Below are 14 crystals that contain magnesium with their mean nearest-neighbour distance, density and band gap. The values come from PBEsol calculations run in ABINIT.

```
crystal     structure  mean nearest-neighbour distance (Å)  density (g/cm³)  band gap (eV)
Mg2Cd2SeS3       P3m1                                 2.50              3.8          1.165
MgSiN2           P3m1                                 1.78              3.1          1.545
MgZn2Se2S       I-4m2                                 2.41              4.3          1.824
SrMgSi          P-6m2                                 2.90              2.9          0.000
MgSiO3            R-3                                 1.82              3.8          6.090
MgInAg2       Heusler                                 2.88              8.0          0.000
MgTiO3            R32                                 1.97              3.9          2.830
Mg2SnO4          Imma                                 2.02              4.7          2.684
YMg3            Fm-3m                                 3.14              2.8          0.000
MgB2           P6/mmm                                 2.01              2.7          0.000
MgV2O6           Amm2                                 1.75              2.8          1.945
MgHg4Te5        I-4m2                                 2.81              7.1          0.000
MgZn2CdO4        Amm2                                 1.98              5.2          0.713
MgZnO2           Fmm2                                 1.97              4.3          1.780
```

MgInAg2 has the highest density in the table, 8.0 g/cm³. The lowest density belongs to MgB2, at 2.7 g/cm³. Sorted by density, the crystals show no orderly pattern in their mean nearest-neighbour distances.